The following table covers 6 point defects in crystals that contain scandium. It shows their calculated density of states near the Fermi level, outward shift of the neighbours and maximum shift of a host atom, obtained with PBEsol in VASP 6.6.1.

| crystal | crystal structure | defect | DOS within 0.4 eV of the Fermi level (states/eV per atom) | mean outward shift of neighbours (Å) | max. shift of a host atom (Å) |
|---|---|---|---|---|---|
| Sc3In | Cu3Au type | Sc vacancy, cell of 31 atoms | 1.368 | -0.05 | 0.11 |
| Sc2Ta2Al3 | P6/mmm | Ta-on-Al antisite, cell of 28 atoms | 0.665 | 0.00 | 0.04 |
| ScV2BrN2 | P-6m2 | Br vacancy, cell of 23 atoms | 0.765 | 0.00 | 1.70 |
| Sc2Ni2Sn | P4/mbm | Sn vacancy, cell of 29 atoms | 0.687 | 0.01 | 0.13 |
| Sc6AlGaC2 | P4/mmm | Sc vacancy (site 1 of 3), cell of 29 atoms | 0.496 | 0.08 | 0.11 |
| ScN | rock salt | Sc vacancy, cell of 31 atoms | 0.255 | 0.12 | 0.12 |

- On the whole, a higher density of states near the Fermi level goes with a smaller outward shift of the neighbours in this table. A few crystals may not follow this.
- The Sn vacancy in Sc2Ni2Sn and the Ta-on-Al antisite in Sc2Ta2Al3 go against this tendency. The Sn vacancy in Sc2Ni2Sn has the higher density of states near the Fermi level of the two (0.687 states/eV per atom and 0.665 states/eV per atom), but its outward shift of the neighbours of 0.01 Å is larger than that of the Ta-on-Al antisite in Sc2Ta2Al3, which is 0.00 Å.
- The density of states near the Fermi level is highest for the Sc vacancy in Sc3In (1.368 states/eV per atom) and lowest for the Sc vacancy in ScN (0.255 states/eV per atom).